Calculations with PET-OMat-S+D3(BJ) in UPET 0.3.1 provided the density and volume per atom of 8 crystals of space group C2/m that contain oxygen, which are summarized in the table below. Only the mean atomic mass is not a calculated quantity here. It is fixed by the formula.

| crystal | mean atomic mass (u) | density (g/cm³) | volume per atom (Å³) |
|---|---|---|---|
| ZrO2 | 41 | 4.58 | 14.902 |
| In2CuAuO4 | 69 | 7.97 | 14.436 |
| GeSnO3 | 48 | 5.88 | 13.519 |
| In2O3 | 56 | 6.82 | 13.511 |
| In2Si2O7 | 36 | 4.92 | 12.213 |
| ScAlO3 | 24 | 3.52 | 11.307 |
| Mg5ZnO6 | 24 | 4.15 | 9.443 |
| H4C9N2O | 10 | 1.73 | 9.382 |

Of all entries, H4C9N2O shows the lowest density, 1.73 g/cm³, and In2CuAuO4 the highest, 7.97 g/cm³. There is a general tendency for the density to be higher in crystals whose mean atomic mass is higher. An exception is found in ZrO2 and In2Si2O7. The mean atomic mass is 41 u for ZrO2 and 36 u for In2Si2O7, so ZrO2 has the higher mean atomic mass, while its density, 4.58 g/cm³, is lower than that of In2Si2O7, 4.92 g/cm³. The heavier atoms of ZrO2 would by themselves make it denser than In2Si2O7. However, its volume per atom of 14.902 Å³, compared with 12.213 Å³ for In2Si2O7, is large enough that ZrO2 ends up less dense. Density is the ratio of mass to volume, so this accounts for the difference completely. The 3 crystals that contain indium have a mean density of 6.57 g/cm³, the others one of 3.97 g/cm³.